## Crystals that contain magnesium and their calculated volume per atom, maximum zone-centre phonon frequency without LO shift, density and bulk modulus

In this exercise we examine 9 crystals that contain magnesium. The table reports their volume per atom, maximum zone-centre phonon frequency without LO shift, density and bulk modulus, each calculated with CHGNet 0.3.0 as implemented in the chgnet package.

```
crystal                    volume per atom (Å³)  max. phonon at Γ, no LO shift (cm⁻¹)  density (g/cm³)  bulk modulus (GPa)
MgTaO3 (cubic perovskite)                 12.88                                 503.6             6.53              184.14
MgCrO3 (cubic perovskite)                 10.66                                 538.5             3.87              147.19
MgCdCu4O6 (Cm)                            12.52                                 436.9             5.38              115.18
MgZnMo2O8 (P2)                            11.43                                 789.3             4.96              107.48
Mg3CdO4 (Pm)                              13.46                                 513.9             3.85              100.23
MgCo2O3 (P3m1)                            12.27                                 400.3             4.29               96.81
Mg2Ni (antifluorite)                      19.19                                 234.0             3.09               49.06
Mg2Sn (antifluorite)                      26.36                                 166.6             3.51               38.44
Mg3Cd (Cu3Au type)                        22.04                                 177.3             3.49               35.31
```

A general tendency may be observed here: the higher the bulk modulus, the higher, as a rule, the density. One exception is MgCrO3. Its bulk modulus of 147.19 GPa exceeds the 107.48 GPa of MgZnMo2O8, while its density, at 3.87 g/cm³, is lower than that of MgZnMo2O8, at 4.96 g/cm³. Grouping the table, we obtain a mean bulk modulus of 125.17 GPa for the 6 crystals that contain oxygen and of 40.94 GPa for all others. The highest bulk modulus in the table belongs to MgTaO3 (184.14 GPa), the lowest to Mg3Cd (35.31 GPa).